Calculations with PBE in CP2K provided the formation energy, density of states near the Fermi level and lattice parameter a of 14 crystals of space group R-3m that contain silicon, which are presented in the following table.

| crystal | formation energy (eV/atom) | DOS within 0.2 eV of the Fermi level (states/eV per atom) | a (Å) |
|---|---|---|---|
| FeCuSi4 | −0.05 | 0.34 | 3.870 |
| TiMoSi2 | −0.13 | 0.61 | 3.510 |
| Ir4SiGe | −0.15 | 0.90 | 4.034 |
| ZrMoSi2 | −0.26 | 0.65 | 3.685 |
| FeCoSi4 | −0.28 | 0.60 | 3.801 |
| TiPdSi4 | −0.28 | 0.31 | 3.723 |
| NiPtSi4 | −0.33 | 0.33 | 3.994 |
| TiPtSi4 | −0.35 | 0.37 | 3.757 |
| ZrVSi2 | −0.36 | 0.82 | 3.804 |
| LaCu2Si | −0.37 | 0.56 | 4.143 |
| LaCo2Si | −0.38 | 0.94 | 4.003 |
| HfNbSi2 | −0.46 | 0.56 | 3.685 |
| Zr2SiC | −0.77 | 0.35 | 3.355 |
| LaPt2Si | −0.97 | 0.46 | 4.232 |

The density of states near the Fermi level ranges from 0.31 states/eV per atom for TiPdSi4 to 0.94 states/eV per atom for LaCo2Si. Taken across the table, lattice parameter a and density of states near the Fermi level vary without any evident pattern between them. With lattice parameter a values of 3.994 Å and 4.003 Å, NiPtSi4 and LaCo2Si are almost indistinguishable in this respect, whereas their density of states near the Fermi level values, 0.33 states/eV per atom and 0.94 states/eV per atom, are clearly distinct.